This table gives the band gap and volume per atom of 16 crystals that contain tin. All values were calculated with r2SCAN+rVV10 using the unnamed plane-wave code.

```
crystal              band gap (eV)  volume per atom (Å³)
Mg4SiGeSn2O12 (R3)             3.7                  10.0
MgSnO2 (P2_1/m)                2.0                  15.7
NiCu2Pd3Sn2 (Pmmm)             0.0                  14.6
SrCaZrSnO6 (F-43m)             4.7                  13.5
SiSn (P-6m2)                   0.4                  26.9
Sn3PbO4 (I4mm)                 0.3                  17.9
Y2SiSnO7 (Cm)                  4.4                  14.1
Si5GeSn2 (P3m1)                0.0                  23.7
SrCaSn2O6 (I-42m)              2.9                  12.8
AuSn (NiAs type)               0.0                  22.6
InPd4Sn2Sb (I4/mmm)            0.0                  20.4
HfGeSn2O8 (Pm)                 2.4                  12.9
Ge2SnPbF8 (P1)                 4.0                  15.6
SiGeSn2O8 (P2)                 3.0                  10.0
Sn2CS2 (I4/mmm)                0.0                  18.1
Sn3SeS2 (I4/mmm)               0.0                  25.0
```

Averaged over the 8 crystals that contain oxygen, the volume per atom is 13.4 Å³. For the remaining crystals, the mean is 20.9 Å³. In general, the volume per atom is smaller where the band gap is larger, though not in every case. This does not hold for SiSn and NiCu2Pd3Sn2. Although the band gap of SiSn is larger (0.4 eV compared with 0.0 eV), its volume per atom of 26.9 Å³ is larger than the 14.6 Å³ of NiCu2Pd3Sn2.

Some of the crystals considered here exist only on paper, and these calculations do not establish whether they can be made.